### Lattice parameter a, minimum direct gap and density of crystals of space group P6_3mc

We have now calculated the lattice parameter a, minimum direct gap and density for 7 crystals of space group P6_3mc, using PBE+D3 in VASP, and the results are collected in the table. The mean atomic mass in the table follows from the formula alone, so no calculation was needed for it.

| crystal | a (Å) | minimum direct gap (eV) | mean atomic mass (u) | density (g/cm³) |
|---|---|---|---|---|
| SiC | 3.08 | 3.35 | 20.0 | 3.203 |
| MgZn2O3 | 3.28 | 1.35 | 33.8 | 4.627 |
| ZnS | 3.80 | 2.18 | 48.7 | 4.149 |
| GaInS2 | 3.74 | 0.93 | 62.2 | 4.257 |
| CdS | 4.15 | 1.13 | 72.2 | 4.764 |
| GaInSe2 | 3.92 | 0.31 | 85.6 | 5.170 |
| BiTeCl | 4.30 | 1.22 | 124.0 | 6.145 |

None of the other crystals reaches the minimum direct gap of SiC, which is 3.35 eV, and none goes below that of GaInSe2, which is 0.31 eV. On the whole, the mean atomic mass goes down as the minimum direct gap goes up, although some crystals may not fit the trend. A case that breaks the pattern is BiTeCl next to GaInS2. Its minimum direct gap is larger, 1.22 eV compared with 0.93 eV, and still its mean atomic mass is higher, 124.0 u compared with 62.2 u.